Below you'll find effective electron mass and band gap for 11 crystals of space group F-43m that contain sulfur. These are calculated values (PBEsol, run in VASP).

```
crystal	electron mass (mₑ)	band gap (eV)
CsLiMoS4	3.1	1.5
LiLu4ScS8	0.6	2.0
Cu8SeSO2	0.5	1.2
HgSO4	0.4	1.7
MgZnAl4S8	0.4	2.4
MgSc4ZnS8	0.4	0.9
Y4MgZnS8	0.3	1.0
Zn8SeS6O	0.1	0.6
MgIn4HgS8	0.1	0.9
NaIn5S8	0.1	0.4
Cd8Te6SeS	0.1	0.5
```

Of all the crystals listed, MgZnAl4S8 has the largest band gap and NaIn5S8 the smallest band gap: 2.4 eV and 0.4 eV, respectively. As a rule, a larger effective electron mass goes along with a larger band gap in this table, though it doesn't hold for every pair. CsLiMoS4 and MgZnAl4S8 go against it. The effective electron mass of CsLiMoS4 is larger than that of MgZnAl4S8 (3.1 mₑ and 0.4 mₑ), but the band gap of CsLiMoS4 is smaller: 1.5 eV compared with 2.4 eV. Likewise for Cu8SeSO2 and HgSO4, the effective electron mass is larger for Cu8SeSO2 (0.5 mₑ, compared with 0.4 mₑ for HgSO4), and still the band gap of Cu8SeSO2 is smaller (1.2 eV, compared with 1.7 eV). Taking the 3 crystals that contain selenium as one group, their mean band gap is 0.8 eV, while the other crystals average 1.4 eV.

Keep in mind that PBEsol tends to give band gaps smaller than the measured values.